Each row of the table is one of 8 point defects in crystals that contain oxygen, and the columns give the maximum atomic spin moment and gap between filled and empty levels. These values were obtained by calculation with r2SCAN in VASP.

```
crystal,crystal structure,defect,max. spin moment of an atom (μB),gap between filled and empty levels (eV)
CsAuO,I4/mmm,8.33% F,0.2,0.76
Sr2FeO3,Immm,"Fe vacancy, cell of 29 atoms",3.5,0.62
Sr2In2O5,Ima2,"P-doped, cell of 36 atoms",0.4,0.52
YGaO3,P6_3cm,"Cd-doped, cell of 30 atoms",0.2,0.37
Ba2ZnGe2O7,P-42_1m,"Al-doped, cell of 24 atoms",0.2,0.00
TiZnO3,R-3,"V-doped, cell of 40 atoms",1.0,0.00
CaHClO,P6_3mc,12.5% P,0.4,0.00
In2O3,R-3c,"Li-doped, cell of 30 atoms",0.3,0.00
```

Plotting maximum atomic spin moment against gap between filled and empty levels for these crystals would give no clear trend.